The net spin moments per atom in this table come from LDA (VWN) calculations in FLEUR and cover 11 crystals that contain platinum. All structures come from an earlier relaxation with PBEsol. Mean atomic masses are not from the calculations but from the formulas.

```
crystal               mean atomic mass (u)  net moment per atom (μB)
FePt3 (P4/mmm)                      160.27                      0.00
MnAgPtPb (P-43m)                    141.27                      1.07
MnFe2Pd4Pt5 (Pmm2)                  130.64                      1.07
MnNi2Pd2Pt3 (Cmmm)                  121.30                      0.61
MnFeNiPt (R3m)                       91.14                      1.59
Fe2Ni5Pd4Pt (Pm)                     85.49                      0.88
CoCu5AgPt (Pmm2)                     84.95                      0.17
MnCoNi5Pt (Immm)                     75.30                      1.04
Y2Fe2Ni6CuPt (P-6m2)                 75.02                      0.56
Fe9NiPdPt (Pm)                       71.90                      2.07
K4NiPt (R-3m)                        68.36                      0.01
```

Between net spin moment per atom and mean atomic mass there is no clear pattern in this table.